### Crystals of space group C2/m: calculated minimum direct gaps

The table below lists the minimum direct gaps of 12 crystals of space group C2/m, which I calculated with revPBE in GPAW. The geometries came from an earlier relaxation with PBE. The mean atomic mass was not a result of the calculations but followed from the formula.

| crystal | mean atomic mass (u) | minimum direct gap (eV) |
|---|---|---|
| Al2O3 | 20.4 | 4.8 |
| Sc2Si2O7 | 23.5 | 4.5 |
| MgTiO3 | 24.0 | 3.9 |
| MgZrO3 | 32.7 | 4.2 |
| Sc2Al2InN5 | 32.9 | 1.7 |
| YSc2N3 | 36.8 | 0.6 |
| Sc2InN3 | 41.1 | 1.4 |
| MgHfO3 | 50.2 | 4.1 |
| AlGaSe3 | 66.7 | 0.2 |
| Pb6S5O | 118.3 | 0.4 |
| Pb5Te2Se3 | 152.8 | 0.7 |
| Pb6Te5O | 158.1 | 0.7 |

- In terms of minimum direct gap, Al2O3 was at the top with 4.8 eV and AlGaSe3 at the bottom with 0.2 eV.
- There was a general tendency for a higher mean atomic mass to go with a smaller minimum direct gap.
- One exception was Pb6Te5O: its mean atomic mass was higher than that of AlGaSe3 (158.1 u against 66.7 u), yet its minimum direct gap was larger (0.7 eV against 0.2 eV).
- With only one element replaced by the next one down its group, the minimum direct gap showed no steady trend (MgTiO3 3.9 eV, MgZrO3 4.2 eV, MgHfO3 4.1 eV).
- The 3 crystals that contain magnesium had a mean minimum direct gap of 4.1 eV, against 1.7 eV for the rest.
- MgZrO3 and Sc2Al2InN5 had nearly the same mean atomic mass (32.7 u and 32.9 u) but clearly different minimum direct gap: 4.2 eV against 1.7 eV.